## Computed lattice parameter a and effective hole mass for crystals of space group R-3

The table lists lattice parameter a and effective hole mass for 8 crystals of space group R-3, all computed with revTPSS in VASP.

| crystal | a (Å) | hole mass (mₑ) |
|---|---|---|
| LiBiO3 | 5.488 | 2.7 |
| Li2TaAsO6 | 5.029 | 2.1 |
| Li2TaSbO6 | 5.182 | 2.0 |
| LiNbO3 | 5.245 | 1.7 |
| LiTaO3 | 5.225 | 1.6 |
| LaScB2S6 | 6.153 | 0.7 |
| ScInB2S6 | 6.005 | 0.6 |
| YScB2S6 | 6.080 | 0.6 |

The largest lattice parameter a belongs to LaScB2S6 (6.153 Å) and the smallest to Li2TaAsO6 (5.029 Å). Crystals with a larger lattice parameter a mostly have a smaller effective hole mass. LiBiO3 and Li2TaSbO6 go against this: LiBiO3 has the larger lattice parameter a (5.488 Å vs 5.182 Å), yet its effective hole mass is larger (2.7 mₑ vs 2.0 mₑ).

Some of these crystals exist only on paper, and calculations of this kind can't show which of them can be made.